Computed minimum direct gap and volume per atom across crystals of four elements

This table gives the minimum direct gap and volume per atom of 8 crystals of four elements as calculated with PBEsol in VASP.

| crystal | structure | minimum direct gap (eV) | volume per atom (Å³) |
|---|---|---|---|
| BiCN2F | Cmcm | 1.5 | 12.611 |
| Cs2ScAgF6 | Fm-3m | 3.8 | 17.730 |
| TaInGe2O6 | P4/mmm | 1.6 | 13.140 |
| KLaHf2O6 | P4/mmm | 3.6 | 13.578 |
| Na2ZnGeO4 | C222_1 | 2.7 | 13.542 |
| TiAl2PbO6 | P4/mmm | 1.0 | 9.947 |
| La2ZrPbO6 | R32 | 1.8 | 17.007 |
| MgAl2Se2S2 | C2 | 2.9 | 23.302 |

The volume per atom spans from 9.947 Å³ for TiAl2PbO6 to 23.302 Å³ for MgAl2Se2S2. As a rule, where the volume per atom is larger, the minimum direct gap is larger too. La2ZrPbO6 and KLaHf2O6 go against this tendency: La2ZrPbO6 has the larger volume per atom (17.007 Å³ against 13.578 Å³), yet its minimum direct gap is smaller, 1.8 eV against 3.6 eV.